**Table of mean nearest-neighbour distance and density for crystals that contain carbon**

For 6 crystals that contain carbon, I calculated the mean nearest-neighbour distance and density with SevenNet-l3i5 in SevenNet 0.13.0, and the results are in the table below. Unlike the other columns, the mean atomic mass is simply worked out from the formula.

| crystal | structure | mean atomic mass (u) | mean nearest-neighbour distance (Å) | density (g/cm³) |
|---|---|---|---|---|
| MgAg2C2O6 | R-3 | 32.73 | 1.5780 | 4.7 |
| HfV2CN2 | P3m1 | 53.40 | 2.1200 | 9.0 |
| Zr3Ti3In2C2 | P4mm | 67.09 | 2.3479 | 6.4 |
| ZrTaC2 | Pmm2 | 74.05 | 2.2632 | 10.2 |
| TaWC2 | P-6m2 | 97.20 | 2.2165 | 14.7 |
| HfTaSnC | P3m1 | 122.54 | 2.4059 | 10.4 |

The largest mean nearest-neighbour distance belongs to HfTaSnC (2.4059 Å), while MgAg2C2O6 has the smallest (1.5780 Å). Where the mean atomic mass is higher, the mean nearest-neighbour distance tends to be larger too. Compare TaWC2 with Zr3Ti3In2C2. The mean atomic mass of TaWC2 is higher (97.20 u against 67.09 u), and still its mean nearest-neighbour distance of 2.2165 Å is smaller than that of Zr3Ti3In2C2, which is 2.3479 Å. Keep in mind that some of these crystals exist only on paper, and the calculations say nothing about whether each one can be made.